# Mean nearest-neighbour distance, net spin moment per atom and density of crystals of space group R-3m that contain tellurium

Calculated values of the mean nearest-neighbour distance, net spin moment per atom and density for 14 crystals of space group R-3m that contain tellurium are summarized below. The calculations used PBEsol as implemented in VASP 6.6.1. Unlike the other columns, the mean atomic mass is fixed by the formula and was not calculated.

| crystal | mean atomic mass (u) | mean nearest-neighbour distance (Å) | net moment per atom (μB) | density (g/cm³) |
|---|---|---|---|---|
| Li3Ni3TeO8 | 30.17 | 1.99 | 0.333 | 5.12 |
| Li2Cr3TeO8 | 30.39 | 1.99 | 0.571 | 4.68 |
| Mn2TeO | 63.37 | 2.36 | 0.000 | 6.99 |
| Mn2TeS | 67.38 | 2.53 | 0.000 | 6.22 |
| Mn2TeSe | 79.11 | 2.68 | 0.000 | 6.45 |
| Mg2Mn3AlTe8 | 90.09 | 2.74 | 0.820 | 5.42 |
| MnTe | 91.27 | 2.83 | 0.000 | 6.68 |
| MnZnTe2 | 93.88 | 2.78 | 0.950 | 7.05 |
| VAgTe2 | 103.50 | 2.80 | 0.522 | 7.50 |
| KGdTe2 | 112.89 | 3.19 | 1.750 | 5.36 |
| GdScTe2 | 114.35 | 2.95 | 1.687 | 7.11 |
| Eu2TeS | 115.90 | 2.97 | 3.479 | 6.98 |
| TbLuTe2 | 147.28 | 3.00 | 1.391 | 8.86 |
| ErTlTe2 | 156.71 | 3.13 | 0.678 | 8.00 |

Crystals with a higher mean atomic mass tend to have a larger net spin moment per atom as well, although the trend is not strict. An example that departs from the trend is MnTe. Its mean atomic mass of 91.27 u lies above the 30.39 u of Li2Cr3TeO8, yet its net spin moment per atom is smaller: 0.000 μB against 0.571 μB.

ErTlTe2 and KGdTe2 also depart from the trend. Although ErTlTe2 has the higher mean atomic mass of the two, 156.71 u compared with 112.89 u, its net spin moment per atom is smaller, 0.678 μB against 1.750 μB. Averaged over the 6 crystals that contain manganese, the net spin moment per atom is 0.295 μB. For the remaining crystals, the average is 1.301 μB. Although the mean atomic mass of GdScTe2 (114.35 u) is close to that of Eu2TeS (115.90 u), their net spin moments per atom differ clearly, at 1.687 μB and 3.479 μB.